# Mean nearest-neighbour distance and formation energy across crystals that contain oxygen, calculated values

For 9 crystals that contain oxygen I calculated the mean nearest-neighbour distance and formation energy with SevenNet-0+D3(BJ) in SevenNet. The results are in the table that follows. Unlike the calculated columns, the mean atomic mass needs nothing beyond the formula.

| crystal | mean nearest-neighbour distance (Å) | mean atomic mass (u) | formation energy (eV/atom) |
|---|---|---|---|
| In2CdO4 (spinel) | 2.21 | 58 | -1.547 |
| TiSiN2O (Cm) | 1.73 | 24 | -1.774 |
| SiGe2SnO8 (Imm2) | 1.86 | 35 | -1.954 |
| KTaO2 (P6_3/mmc) | 2.28 | 63 | -2.189 |
| SiGeO4 (P2_1/c) | 1.79 | 27 | -2.242 |
| Li6PClO5 (F-43m) | 1.85 | 14 | -2.300 |
| SiO2 (P3_221) | 1.62 | 20 | -2.869 |
| SrZrO3 (I4/mcm) | 2.21 | 45 | -3.352 |
| ZrHfO4 (Pmmn) | 2.08 | 56 | -3.508 |

In2CdO4 has the highest formation energy in the table, at -1.547 eV/atom, and ZrHfO4 the lowest formation energy, at -3.508 eV/atom. There is no consistent pattern linking mean atomic mass to formation energy among these entries.